Values of band gap, mean nearest-neighbour distance, electron affinity and ionisation energy for films that contain hafnium

The table lists the band gap, mean nearest-neighbour distance, electron affinity and ionisation energy of 8 films that contain hafnium, calculated with r2SCAN in VASP.

| crystal | crystal structure | film | band gap (eV) | mean nearest-neighbour distance (Å) | electron affinity (eV) | ionisation energy (eV) |
|---|---|---|---|---|---|---|
| SrHfSb2(11-20) | R-3m | 4.2 Å | 1.18 | 2.93 | 3.24 | 4.41 |
| HfGeO4(100) | Cmmm | 9.7 Å | 1.25 | 1.90 | 6.79 | 8.04 |
| HfSiC2(11-20) | R3m | 8.2 Å | 0.95 | 1.93 | 2.89 | 3.84 |
| ZrHfO4(010) | Pmmn | 5.4 Å | 3.00 | 2.06 | 1.94 | 4.94 |
| HfO2(100) | I4_1/amd | 6.0 Å | 4.56 | 1.98 | 2.15 | 6.71 |
| HfNbO4(100) | P-42_1m | 9.6 Å | 0.56 | 1.95 | 3.81 | 4.37 |
| HfSnS4(110) | Imma | 7.8 Å | 1.20 | 2.44 | 5.23 | 6.42 |
| HfNbNO3(100) | P2_1 | 5.0 Å | 2.71 | 1.95 | 4.52 | 7.23 |

Of the crystals listed, HfGeO4(100) has the highest ionisation energy, at 8.04 eV, and HfSiC2(11-20) the lowest ionisation energy, at 3.84 eV. As a tendency, crystals whose ionisation energy is higher also have a larger band gap. A counterexample is HfGeO4(100), whose ionisation energy of 8.04 eV is higher than the 4.94 eV of ZrHfO4(010), while its band gap, 1.25 eV, is smaller than the 3.00 eV found for ZrHfO4(010). For the 5 crystals that contain oxygen, the ionisation energy averages 6.26 eV. The remaining crystals average 4.89 eV.